## Values of density of states near the Fermi level and maximum atomic spin moment for point defects in crystals that contain manganese

For 8 point defects in crystals that contain manganese, the density of states near the Fermi level and maximum atomic spin moment were computed with PBEsol using GPAW, and the results are given in the table.

| crystal | crystal structure | defect | DOS within 0.4 eV of the Fermi level (states/eV per atom) | max. spin moment of an atom (μB) |
|---|---|---|---|---|
| MnGa4 | Im-3m | Cu-doped, cell of 30 atoms | 0.367 | 0.81 |
| Mn4Si3Ge | R3 | 16.7% As | 0.793 | 1.18 |
| Mn3Ge | Cu3Au type | 12.5% Si | 1.073 | 1.66 |
| MnO2 | P4_2/mnm | Sb-doped, cell of 24 atoms | 0.190 | 2.54 |
| MnGaCo2 | Heusler | Co-on-Ga antisite, cell of 32 atoms | 0.724 | 2.62 |
| CaMg14Mn | Amm2 | C interstitial, cell of 33 atoms | 0.503 | 3.62 |
| MnCuSb | I-4m2 | Sn-doped, cell of 24 atoms | 0.391 | 3.72 |
| MnS | rock salt | 6.25% Cr | 0.615 | 3.79 |

Within this set, the maximum atomic spin moment does not follow the density of states near the Fermi level in any recognizable way. Values of the maximum atomic spin moment extend from 3.79 μB in the case of MnS with 6.25% Cr to 0.81 μB in the case of Cu-doped MnGa4.